Calculated data: effective electron mass and effective hole mass of 7 crystals that contain cadmium. Method: WC. Program: Quantum ESPRESSO. Relaxation of the structures was done earlier, with PBEsol.

| crystal | electron mass (mₑ) | hole mass (mₑ) |
|---|---|---|
| Mg2ZnCdO4 (Pm) | 0.24 | 1.018 |
| Mg2ZnCdS4 (Pm) | 0.21 | 0.639 |
| ZnCdSn2O6 (R3) | 0.17 | 2.548 |
| MgCdTe2 (P3m1) | 0.11 | 0.290 |
| ZnCd2SeS2 (P3m1) | 0.09 | 0.235 |
| MgCd2Te3 (P3m1) | 0.09 | 0.238 |
| Cd5HgSe3S3 (Cm) | 0.05 | 0.142 |

There is a tendency here. Crystals with a larger effective hole mass usually have a larger effective electron mass. ZnCdSn2O6 goes against this: its effective hole mass is larger than that of Mg2ZnCdO4 (2.548 mₑ against 1.018 mₑ), yet its effective electron mass is smaller (0.17 mₑ against 0.24 mₑ). Mean effective hole mass: 1.110 mₑ for the 4 crystals that contain zinc, 0.223 mₑ for the rest.